Computed mean nearest-neighbour distance and density of crystals that contain phosphorus

The table lists the mean nearest-neighbour distance and density of 10 crystals that contain phosphorus, calculated at the SevenNet-0 level with SevenNet. The mean atomic mass requires no calculation and is obtained from the chemical formula.

| crystal | structure | mean atomic mass (u) | mean nearest-neighbour distance (Å) | density (g/cm³) |
|---|---|---|---|---|
| GaPO4 | I-4 | 27.45 | 1.5953 | 2.9 |
| Al2GaBP3N | Amm2 | 30.18 | 1.9741 | 3.2 |
| Ga3BP4 | P-43m | 42.98 | 2.1609 | 3.9 |
| NiSi3P4 | I-42m | 33.36 | 2.2139 | 3.1 |
| BeGeAsP | Pm | 46.88 | 2.2479 | 4.1 |
| AlIn4P5 | I-4 | 64.11 | 2.4795 | 4.2 |
| Zn2CdP2 | P-42m | 61.02 | 2.5239 | 4.9 |
| Sr2Pd4BiAsP2 | Amm2 | 94.68 | 2.6611 | 7.5 |
| In4AsP3 | R-3m | 78.39 | 2.7800 | 6.0 |
| K4P3Br3 | Cm | 48.90 | 2.8485 | 2.0 |

Crystals with a higher mean atomic mass tend to have a larger mean nearest-neighbour distance. One departure from the trend concerns AlIn4P5 and K4P3Br3: the mean atomic mass of AlIn4P5 is higher (64.11 u versus 48.90 u), yet its mean nearest-neighbour distance (2.4795 Å) is smaller than that of K4P3Br3 (2.8485 Å). The largest mean nearest-neighbour distance in the table, 2.8485 Å, belongs to K4P3Br3, and the smallest, 1.5953 Å, to GaPO4.